Calculated bulk modulus and formation energy of crystals that contain boron

The following values of bulk modulus and formation energy were computed for 7 crystals that contain boron. All calculations were performed with PBEsol in VASP.

```
crystal  structure  bulk modulus (GPa)  formation energy (eV/atom)
GaB2PN2      I-4m2                 214                      -0.396
ScB2C2      P4/mbm                 195                      -0.424
PdW2B2        Immm                 318                      -0.256
InB3As4      P-43m                 104                       0.275
LaYB4C4       P4/m                 178                      -0.473
HfTaB4        Immm                 293                      -0.912
Al3BP3N       Amm2                 119                      -0.580
```

For the crystals listed here, the formation energy cannot be predicted from the bulk modulus in any clear way.

Whether all of these crystals can actually be made is not shown by calculations of this kind, and some exist only on paper.